Crystals of four elements and their formation energy, effective hole mass and band gap

The following table gives the formation energy, effective hole mass and band gap for 8 crystals of four elements. Every entry is the result of an r2SCAN calculation performed with VASP.

| crystal | formation energy (eV/atom) | hole mass (mₑ) | band gap (eV) |
|---|---|---|---|
| Al2InB3As6 (Cm) | -0.0191 | 0.19 | 0.4 |
| Li2TaNbO6 (P4/m) | -2.8069 | 1.71 | 2.5 |
| LaMnBiO (P4/nmm) | -1.9247 | 0.35 | 0.6 |
| MgHfTiO5 (Amm2) | -3.4804 | 2.99 | 3.5 |
| MgZnCd2O4 (Pm) | -1.7288 | 0.59 | 0.9 |
| Zn2GaAgS4 (Pmn2_1) | -0.8033 | 0.55 | 2.2 |
| Ba2Cu3AgO4 (C2/m) | -1.4752 | 1.05 | 1.9 |
| Al6SbAs2P3 (Pm) | -0.5893 | 0.32 | 0.9 |

Of the crystals in the table, MgHfTiO5 has the largest band gap, 3.5 eV, and Al2InB3As6 the smallest, 0.4 eV. On the whole, crystals with a larger effective hole mass also have a larger band gap, although the rule is not without exceptions. I note an exception in LaMnBiO and Al6SbAs2P3. Although LaMnBiO has a larger effective hole mass (0.35 mₑ) than Al6SbAs2P3 (0.32 mₑ), its band gap of 0.6 eV is smaller than the 0.9 eV found for Al6SbAs2P3.